## Minimum direct gap and effective hole mass for a set of crystals that contain oxygen

Below are calculated values of the minimum direct gap and effective hole mass for 11 crystals that contain oxygen. The method is LDA, and the program is ABINIT. The geometry of each crystal was relaxed beforehand, using PBE.

```
crystal                    minimum direct gap (eV)  hole mass (mₑ)
PbTiO3 (cubic perovskite)                     1.64            0.44
LiYSeO (P3m1)                                 1.58            0.58
ZrHfPb2O6 (P4mm)                              2.31            0.60
NaLiNb2O4 (P-3m1)                             1.58            0.66
NaLiTa2O4 (P-3m1)                             1.60            0.67
LiYSO (P3m1)                                  2.35            0.81
NaLiV2O4 (P-3m1)                              1.17            0.91
RbBiO2 (R-3m)                                 1.55            1.85
TiSiO4 (Cmmm)                                 1.00            1.86
TiSiO4 (P-42_1m)                              1.49            1.89
NaBiO2 (R-3m)                                 1.50            2.49
```

At the top of the range in effective hole mass stands NaBiO2, with 2.49 mₑ. At the bottom stands PbTiO3, with 0.44 mₑ. As a tendency, the minimum direct gap is smaller in crystals whose effective hole mass is larger. This does not hold for every pair. The tendency fails for LiYSO and LiYSeO. Of the two, LiYSO has the larger effective hole mass, with 0.81 mₑ against 0.58 mₑ. But the minimum direct gap of LiYSO is larger: 2.35 eV against 1.58 eV. Consider NaLiV2O4 0.91 mₑ, NaLiNb2O4 0.66 mₑ, NaLiTa2O4 0.67 mₑ. Only one element changes, going down its group. The effective hole mass shows no steady trend. The effective hole mass is almost equal for RbBiO2 (1.85 mₑ) and TiSiO4 (Cmmm) (1.86 mₑ). The minimum direct gap, however, is 1.55 eV for RbBiO2 and 1.00 eV for TiSiO4 (Cmmm). The mean effective hole mass is 0.73 mₑ for the 5 crystals that contain lithium. It is 1.52 mₑ for the remaining crystals.